Data on electron mean free path at 300 K and lattice parameter a for crystals of space group Pmm2

Using the unnamed code with r2SCAN, we calculated the electron mean free path at 300 K and lattice parameter a of 12 crystals of space group Pmm2, and the results are collected in the table. Only the formula is needed for the mean atomic mass, so it is not a result of the calculations.

```
crystal,electron mean free path at 300 K (nm),a (Å),mean atomic mass (u)
HfTi2VN4,3,2.9530,47.6
Nb3VN4,12,2.9306,48.2
ZrNb3N4,5,3.0177,53.2
Nb3MoN4,8,2.9513,53.8
Ni2SiGe,14,3.1105,54.5
TaNbCN,4,2.8630,75.0
WMoC2,22,2.8277,76.0
TaWMo2N4,3,2.8858,76.6
TaWMo2P4,7,3.2525,85.1
TaWMo2As4,6,3.3576,107.0
NiPtMo2,5,2.6845,111.4
CuAu3,18,2.9295,163.6
```

For TaWMo2N4 3 nm, TaWMo2P4 7 nm, TaWMo2As4 6 nm, where one element moves down its group, the electron mean free path at 300 K does not move consistently one way. No clear relation between mean atomic mass and electron mean free path at 300 K appears in this table.